The following table holds results for 10 crystals that contain nickel, namely their maximum atomic spin moments. These were computed with PBE+rVV10L in VASP. The calculations start from structures that were relaxed earlier with PBEsol. No calculation is involved in the mean atomic mass, which is obtained from the formula.

```
crystal        structure  mean atomic mass (u)  max. spin moment of an atom (μB)
Co2Ni2PdPt          P3m1                 89.46                             1.828
MnFeNi6           P4/mmm                 57.87                             3.227
MnCoNi6           P4/mmm                 58.25                             3.254
Zn3FeNi3Ge          P4mm                 62.59                             2.433
FeNi3Ir3Ge          P4mm                110.15                             2.547
MnNiSeS              R3m                 56.17                             3.384
FeCo3Ni3Ge          P4mm                 60.17                             2.533
Mn2FeCoNi12       I4/mmm                 58.06                             3.249
MnCoNi4Pt2Mo8     I4/mmm                 94.15                             1.037
CoNi2PtMo4        P4/mmm                 94.40                             0.885
```

The mean atomic mass mostly runs against the maximum atomic spin moment, so that a larger maximum atomic spin moment tends to come with a lower mean atomic mass. One exception is FeNi3Ir3Ge compared with Co2Ni2PdPt: its maximum atomic spin moment is larger, 2.547 μB against 1.828 μB, but its mean atomic mass of 110.15 u is higher than the 89.46 u of Co2Ni2PdPt. Another case that does not follow the tendency is MnCoNi6 compared with MnFeNi6. With 3.254 μB, MnCoNi6 has the larger maximum atomic spin moment of the two, against 3.227 μB for MnFeNi6, but its mean atomic mass of 58.25 u is higher than the 57.87 u found for MnFeNi6. If only the 3 crystals that contain platinum are considered, the mean maximum atomic spin moment is 1.250 μB. The remaining crystals give a mean of 2.947 μB.